## Computed mean nearest-neighbour distance and density of states near the Fermi level for a set of films with (010) faces that contain silicon

Listed below are the mean nearest-neighbour distance and density of states near the Fermi level of 10 films with (010) faces that contain silicon, as calculated using PBEsol and the VASP code.

```
crystal         crystal structure                    film  mean nearest-neighbour distance (Å)  DOS within 0.2 eV of the Fermi level (states/eV per atom)
W3Si4Ge2(010)                Fmm2                   6.9 Å                                 2.54                                                       0.71
HfCoNiSi2(010)               C2/m                   3.7 Å                                 2.28                                                       0.60
Co2Ni3Si5(010)                  –  8 Å, Co at the surface                                 2.29                                                       0.51
PdPtSiGe(010)              P2_1/m                   5.4 Å                                 2.41                                                       0.47
NbW2MoSi8(010)               Cmmm                  11.9 Å                                 2.55                                                       0.45
CoNiSi2(010)               Pmc2_1                  17.3 Å                                 2.24                                                       0.42
Ni2SiGe(010)               Pmn2_1                  15.7 Å                                 2.30                                                       0.42
Si2GeSn(010)                   Cm                   7.7 Å                                 2.50                                                       0.36
WMoSi4(010)                  Cmmm                  15.6 Å                                 2.56                                                       0.31
Ni3Pd2Si5(010)                  –  8 Å, Pd at the surface                                 2.32                                                       0.25
```

Of all entries, W3Si4Ge2(010) shows the highest density of states near the Fermi level, 0.71 states/eV per atom, and Ni3Pd2Si5(010) the lowest, 0.25 states/eV per atom. We find no systematic dependence of the density of states near the Fermi level on the mean nearest-neighbour distance among these crystals.